**Table of band gaps for crystals that contain sulfur**

We ran RPBE calculations in Elk 10.4.9 for 10 crystals that contain sulfur. The table shows the resulting band gaps. All calculations start from structures relaxed with PBEsol. Mean atomic masses were not calculated. They were taken from the formulas.

| crystal | mean atomic mass (u) | band gap (eV) |
|---|---|---|
| AgGaS2 (I-42d) | 60.4 | 1.169 |
| BaS (rock salt) | 84.7 | 2.322 |
| BaS (NiAs type) | 84.7 | 2.522 |
| VCu3S4 (P-43m) | 46.2 | 1.090 |
| TaNb3S8 (P2/m) | 59.7 | 0.000 |
| Cd4TeSe2S (P-42m) | 95.9 | 0.734 |
| LiScTeS (Pmm2) | 52.9 | 0.000 |
| CdZnS2 (P-4m2) | 60.5 | 1.677 |
| TiS (NiAs type) | 40.0 | 0.000 |
| ZnBeS2 (P-4m2) | 34.6 | 3.227 |

We see no clear pattern between band gap and mean atomic mass in this set.